**Computed values of change in volume per atom and maximum gap near the Fermi level for zinc-doped crystals**

For 7 zinc-doped crystals, the change in volume per atom and maximum gap near the Fermi level were calculated with PBE, using the unnamed code, and the results are collected in the following table.

```
crystal	crystal structure	defect	change in volume (%)	max. gap near the Fermi level (eV)
TlI	I4/mmm	Zn-doped, +1% biaxial strain in the (001) plane, cell of 32 atoms	-1.0	1.3
AlInP2	I-4m2	Zn-doped, cell of 32 atoms	-0.2	1.3
Tl3AsSe3	R3m	Zn-doped, cell of 28 atoms	0.5	0.9
In2O3	Pbca	Zn-doped, cell of 40 atoms	-1.0	0.7
LiAgO	P-42m	Zn-doped, cell of 24 atoms	-1.5	0.4
Sc3InN4	P4/mmm	Zn-doped, cell of 32 atoms	-1.3	0.3
TlBiTe2	R-3m	Zn-doped, cell of 28 atoms	-2.9	0.2
```

Of the crystals listed, Zn-doped Tl3AsSe3 has the largest change in volume per atom (0.5 %), while Zn-doped TlBiTe2 has the smallest change in volume per atom (-2.9 %). If the crystals are compared pairwise, the one with the larger change in volume per atom mostly also has the larger maximum gap near the Fermi level. An exception to this is found in Zn-doped Tl3AsSe3 and Zn-doped TlI. The change in volume per atom of Zn-doped Tl3AsSe3 is larger (0.5 % against -1.0 %), yet its maximum gap near the Fermi level is smaller, at 0.9 eV compared with 1.3 eV.